Density of states near the Fermi level, Debye temperature and bulk modulus for crystals with the fcc structure

The calculations covered 8 crystals with the fcc structure. They were done in VASP 6.6.1 with PBEsol. The table records the density of states near the Fermi level, Debye temperature and bulk modulus for each.

| crystal | DOS within 0.2 eV of the Fermi level (states/eV per atom) | elastic Debye temperature (K) | bulk modulus (GPa) |
|---|---|---|---|
| Be | 0.1 | 1262.90 | 121.4 |
| Ru | 1.1 | 562.20 | 344.0 |
| Ni | 1.7 | 515.50 | 227.9 |
| Cu | 0.3 | 374.13 | 165.5 |
| Mg | 0.5 | 351.11 | 37.1 |
| Sc | 1.8 | 325.59 | 54.0 |
| Zr | 1.4 | 260.03 | 95.7 |
| Gd | 2.1 | 159.82 | 34.5 |

Density of states near the Fermi level and Debye temperature tended to move in opposite directions. A higher density of states near the Fermi level usually came with a lower Debye temperature. Ru went against this. Its density of states near the Fermi level was higher than that of Cu (1.1 states/eV per atom against 0.3 states/eV per atom). Yet its Debye temperature was higher: 562.20 K against 374.13 K. Ni and Mg also broke the trend. The density of states near the Fermi level of Ni was 1.7 states/eV per atom, and that of Mg was 0.5 states/eV per atom. So Ni had the higher density of states near the Fermi level. Even so, its Debye temperature of 515.50 K was higher than the 351.11 K of Mg. Of all the crystals, Gd reached the highest density of states near the Fermi level: 2.1 states/eV per atom. Be had the lowest density of states near the Fermi level: 0.1 states/eV per atom.